**Calculated electron affinity, ionisation energy and band gap of sheets that contain hafnium**

The table holds electron affinity, ionisation energy and band gap for 9 sheets that contain hafnium. The values come from LDA calculations run in SIESTA 5.4.2. Relaxation of the structures was done first, with r2SCAN+D3(BJ).

| crystal | form | electron affinity (eV) | ionisation energy (eV) | band gap (eV) |
|---|---|---|---|---|
| Zr2HfSnS8 | 2 layers | 5.82 | 6.55 | 0.731 |
| ZrHf4Se10 | 2 layers | 5.39 | 5.88 | 0.491 |
| ZrHfTiS6 | single layer | 5.64 | 6.30 | 0.659 |
| Hf4TiSe10 | single layer | 5.55 | 5.69 | 0.145 |
| Zr2Hf3SeS9 | single layer | 5.37 | 6.31 | 0.936 |
| HfSeS | 5 layers | 5.42 | 5.92 | 0.502 |
| ZrHfS4 | single layer | 5.54 | 6.60 | 1.060 |
| ZrHf2TiSe8 | 2 layers | 5.59 | 5.76 | 0.162 |
| Zr2HfTiSe8 | single layer | 5.62 | 5.78 | 0.168 |

Band gap ranges from 0.145 eV for Hf4TiSe10 to 1.060 eV for ZrHfS4. Crystals with a larger band gap mostly have a higher ionisation energy as well. An exception: Zr2Hf3SeS9, with band gap 0.936 eV, has an ionisation energy of 6.31 eV, while Zr2HfSnS8, with band gap 0.731 eV, has 6.55 eV. So Zr2Hf3SeS9 has the larger band gap, but its ionisation energy is lower.